The table below lists the transverse speed of sound, c-axis lattice thermal conductivity at 300 K, Poisson's ratio and longitudinal speed of sound of 10 crystals that contain tellurium, all calculated with PBEsol in GPAW.

| crystal | transverse speed of sound (km/s) | c-axis lattice thermal conductivity at 300 K (W/(m K)) | Poisson's ratio | longitudinal speed of sound (km/s) |
|---|---|---|---|---|
| Be4Te3Se (P-4m2) | 2.93 | 36 | 0.23 | 4.943 |
| BeTe (wurtzite) | 2.80 | 65 | 0.23 | 4.713 |
| Ca2MgTe3 (P-3m1) | 2.37 | 4 | 0.25 | 4.120 |
| GeTe (R3m) | 2.32 | 4 | 0.20 | 3.772 |
| NaLiTe (P4/nmm) | 2.05 | 2 | 0.25 | 3.554 |
| MgCdTe2 (P-4m2) | 1.63 | 5 | 0.35 | 3.408 |
| KNaTe (P4/nmm) | 1.79 | 1 | 0.27 | 3.180 |
| RbLuTe2 (R-3m) | 1.75 | 2 | 0.25 | 3.024 |
| KLiZnTe2 (I-4m2) | 1.59 | 1 | 0.30 | 2.956 |
| KLiCdTe2 (I-4m2) | 1.34 | 1 | 0.33 | 2.660 |

The longitudinal speed of sound and the c-axis lattice thermal conductivity at 300 K mostly rose together: crystals with a higher longitudinal speed of sound generally showed a higher c-axis lattice thermal conductivity at 300 K. Against this tendency, Ca2MgTe3 had a higher longitudinal speed of sound than MgCdTe2 (4.120 km/s against 3.408 km/s) but a c-axis lattice thermal conductivity at 300 K that was lower (4 W/(m K) against 5 W/(m K)).